I used VASP 6.6.1 with PBEsol to calculate the band gap and effective electron mass of 8 crystals of four elements, and the table lists the results. As is usual for PBEsol, the calculated band gaps are likely somewhat smaller than measured ones.

```json
[
  {"crystal": "RbLuAsI", "structure": "R3m", "band gap (eV)": 1.94, "electron mass (mₑ)": 0.70},
  {"crystal": "Zn3GaBN4", "structure": "Cc", "band gap (eV)": 0.74, "electron mass (mₑ)": 0.26},
  {"crystal": "Al6InSb5As2", "structure": "Imm2", "band gap (eV)": 0.69, "electron mass (mₑ)": 0.10},
  {"crystal": "La2ScAlO6", "structure": "R3", "band gap (eV)": 3.94, "electron mass (mₑ)": 0.93},
  {"crystal": "CaMgSnO4", "structure": "I4mm", "band gap (eV)": 2.07, "electron mass (mₑ)": 0.31},
  {"crystal": "BaSc2ZrO6", "structure": "P4/mmm", "band gap (eV)": 1.33, "electron mass (mₑ)": 0.74},
  {"crystal": "MgZn2CdO4", "structure": "P2/m", "band gap (eV)": 0.53, "electron mass (mₑ)": 0.19},
  {"crystal": "Mg2AlAgS4", "structure": "Aem2", "band gap (eV)": 1.57, "electron mass (mₑ)": 0.23}
]
```

A larger effective electron mass usually goes together with a larger band gap in this table. Compared with CaMgSnO4, BaSc2ZrO6 has a larger effective electron mass, 0.74 mₑ against 0.31 mₑ. Its band gap, however, is smaller: 1.33 eV for BaSc2ZrO6 and 2.07 eV for CaMgSnO4. Of the crystals in the table, 3 contain magnesium. Their mean effective electron mass is 0.24 mₑ, compared with 0.55 mₑ for the remaining ones. At 0.93 mₑ, the effective electron mass of La2ScAlO6 is the largest in the set. The smallest effective electron mass belongs to Al6InSb5As2, with 0.10 mₑ.